The values below are calculated, not measured. They give the maximum shift of a host atom and outward shift of the neighbours of 10 point defects in crystals that contain cobalt, from PBEsol runs in VASP 6.6.1.

\begin{tabular}{lrrrr}
\hline
crystal & crystal structure & defect & max. shift of a host atom (Å) & mean outward shift of neighbours (Å) \\
\hline
BeCo2Si & Heusler & Be vacancy, cell of 31 atoms & 0.02 & 0.01 \\
CoNi & R-3m & Co vacancy, cell of 31 atoms & 0.03 & -0.03 \\
CoNiSi4 & Pmmn & Co-on-Ni antisite, cell of 24 atoms & 0.03 & -0.02 \\
AlCoNi & P3m1 & Ni vacancy, cell of 26 atoms & 0.07 & -0.02 \\
Fe7Co & Im-3m & Co vacancy, cell of 31 atoms & 0.06 & -0.06 \\
Cr2CoO4 & spinel & Co vacancy, cell of 27 atoms & 0.14 & 0.14 \\
Ti4Co7Ge6 & Im-3m & Ge-on-Co antisite (4-fold site), cell of 34 atoms & 0.15 & 0.15 \\
CoSb3 & Im-3 & Sb-on-Co antisite, cell of 32 atoms & 0.34 & 0.31 \\
ScZrCo4 & F-43m & Sc-on-Co antisite, cell of 24 atoms & 0.11 & 0.07 \\
FeCo & CsCl type & Fe-on-Co antisite, cell of 32 atoms & 0.01 & 0.00 \\
\hline
\end{tabular}

The maximum shift of a host atom ranges from 0.01 Å for the Fe-on-Co antisite in FeCo to 0.34 Å for the Sb-on-Co antisite in CoSb3. As a rule, the maximum shift of a host atom is larger where the outward shift of the neighbours is larger. The rule does not always hold. Among the departures from this tendency is the Fe-on-Co antisite in FeCo. Its outward shift of the neighbours of 0.00 Å exceeds the -0.06 Å of the Co vacancy in Fe7Co, whereas its maximum shift of a host atom (0.01 Å) is smaller than the 0.06 Å found for the Co vacancy in Fe7Co.